This report covers 10 crystals that contain cobalt. Their density and shear modulus were obtained from SevenNet-0 calculations carried out with SevenNet.

```
crystal,density (g/cm³),shear modulus (GPa)
Fe2CoNiPt3Rh (Pm),14.2,57.49
Co2NiPdPt2 (C2/m),13.9,69.16
TaCo5IrMo (Amm2),12.8,51.49
CoPdPt6Si8 (Pm),10.9,32.39
LiCoIrSi (R-3m),10.3,58.67
TiTaNbCo9 (Amm2),9.9,58.79
Mn4Co8PbSb3 (Pm-3m),9.6,20.72
CoCu8 (I4/mmm),8.9,36.66
MnFe2Co2Ni7 (Amm2),8.7,57.53
AlCo (CsCl type),6.1,74.88
```

The highest density belongs to Fe2CoNiPt3Rh (14.2 g/cm³), the lowest density to AlCo (6.1 g/cm³). Knowing the density of a crystal in this table tells you little about its shear modulus. Averaged over the 3 crystals that contain platinum, the density is 13.0 g/cm³. For the remaining crystals the average is 9.5 g/cm³.